Calculated maximum zone-centre phonon frequency without LO shift and lattice parameter a, crystals of space group Pmm2 that contain nitrogen

For 10 crystals of space group Pmm2 that contain nitrogen, the maximum zone-centre phonon frequency without LO shift and lattice parameter a were calculated with PET-MAD-S 1.6 using UPET 0.3.1. The results are tabulated below.

| crystal | max. phonon at Γ, no LO shift (cm⁻¹) | a (Å) |
|---|---|---|
| GaBSbN | 1080.7 | 2.675 |
| InBSbN | 1021.2 | 2.717 |
| AlBSbN | 843.7 | 2.751 |
| NbV3C2N2 | 736.3 | 2.830 |
| Nb4CN3 | 710.3 | 3.002 |
| NbMoCN | 664.4 | 2.958 |
| ZrTi3V2N6 | 617.4 | 3.017 |
| WMoN2 | 577.4 | 2.846 |
| TaMoN2 | 556.9 | 2.856 |
| GaIn3Sb3N | 346.2 | 4.182 |

At the top of the range for maximum zone-centre phonon frequency without LO shift stood GaBSbN with 1080.7 cm⁻¹, and at the bottom stood GaIn3Sb3N with 346.2 cm⁻¹. The table showed a tendency for the lattice parameter a to be smaller in crystals whose maximum zone-centre phonon frequency without LO shift was higher. Against this tendency, the lattice parameter a of Nb4CN3 (3.002 Å) was larger than that of WMoN2 (2.846 Å), even though Nb4CN3 had the higher maximum zone-centre phonon frequency without LO shift (710.3 cm⁻¹ against 577.4 cm⁻¹).